Crystals that contain nitrogen compared by effective electron mass and effective hole mass

For 10 crystals that contain nitrogen, the effective electron mass and effective hole mass shown below come from calculations with PBE, run in PySCF 2.15.1. The atoms sit where a prior relaxation with PBEsol placed them. Mean atomic mass comes straight from the formula rather than from the calculations.

<table>
<tr><th>crystal</th><th>structure</th><th>electron mass (mₑ)</th><th>hole mass (mₑ)</th><th>mean atomic mass (u)</th></tr>
<tr><td>Sc5InN6</td><td>P2/m</td><td>0.3</td><td>0.44</td><td>35.3</td></tr>
<tr><td>BN</td><td>wurtzite</td><td>0.4</td><td>0.69</td><td>12.4</td></tr>
<tr><td>InAlN2</td><td>P3m1</td><td>0.1</td><td>0.50</td><td>42.5</td></tr>
<tr><td>ScAlGaN3</td><td>P3m1</td><td>0.5</td><td>0.70</td><td>30.6</td></tr>
<tr><td>ScB3N4</td><td>P-43m</td><td>0.5</td><td>1.64</td><td>16.7</td></tr>
<tr><td>AlGa2N3</td><td>P3m1</td><td>0.2</td><td>0.46</td><td>34.7</td></tr>
<tr><td>Ca3PN</td><td>Pm-3m</td><td>0.3</td><td>0.23</td><td>33.0</td></tr>
<tr><td>GaAlN2</td><td>P3m1</td><td>0.2</td><td>0.65</td><td>31.2</td></tr>
<tr><td>BN</td><td>zinc blende</td><td>0.4</td><td>0.52</td><td>12.4</td></tr>
<tr><td>Ca3AsN</td><td>Pm-3m</td><td>0.2</td><td>0.20</td><td>41.8</td></tr>
</table>

ScB3N4 tops the list for effective hole mass with 1.64 mₑ, while Ca3AsN comes last with 0.20 mₑ. By and large, the higher the mean atomic mass, the smaller the effective hole mass.

InAlN2 and Ca3PN go against this tendency. InAlN2 has the higher mean atomic mass (42.5 u against 33.0 u), yet its effective hole mass is larger than that of Ca3PN: 0.50 mₑ compared with 0.23 mₑ. ScAlGaN3 and BN (zinc blende) break the pattern too: ScAlGaN3 has the higher mean atomic mass of the two (30.6 u against 12.4 u), yet its effective hole mass of 0.70 mₑ is larger than the 0.52 mₑ of BN (zinc blende).